The table lists the change in volume per atom and distance to the site's neighbours of 14 point defects in crystals that contain titanium. All values were calculated with SevenNet-l3i5 in SevenNet 0.13.0.

```
crystal    crystal structure                                                               defect  change in volume (%)  mean distance to neighbours (Å)
TiNiBi2S6                 R3                                           Hg-doped, cell of 40 atoms                −1.127                            3.023
TiAl3                   C2/m                                           Hf-doped, cell of 24 atoms                 1.682                            2.912
TiNbSi4                 F222                                           Zr-doped, cell of 36 atoms                 1.202                            2.903
Ti                       hcp                                           Mo-doped, cell of 36 atoms                −0.190                            2.856
TiSi2                   Fddd  As-doped, +2.4% biaxial strain in the (001) plane, cell of 36 atoms                 0.206                            2.754
Ti2BrNF2                Pmmm                                                             16.7% Te                 0.592                            2.753
HfTi7Si8                  Pm                                            V-doped, cell of 32 atoms                −0.645                            2.598
Zr2HfTiO8                 P2                                            F-doped, cell of 48 atoms                 0.680                            2.261
Ti4CN3                  R-3m                                                              8.33% O                 0.313                            2.199
Ti2AlN              P6_3/mmc                                            F-doped, cell of 32 atoms                 0.826                            2.174
HfTiN                   Cmmm                                           Fe-doped, cell of 24 atoms                −1.464                            2.098
TiO2                I4_1/amd                                                               10% Pd                 0.632                            2.002
TiZnO3                   R3c                                                             12.5% Al                −1.055                            1.945
KLaTi2O6              P4/mmm                                                              16.7% N                 1.526                            1.936
```

Within this set, the change in volume per atom does not follow the distance to the site's neighbours in any evident way. Of all crystals listed, Hg-doped TiNiBi2S6 has the largest distance to the site's neighbours (3.023 Å). KLaTi2O6 with 16.7% N has the smallest distance to the site's neighbours (1.936 Å).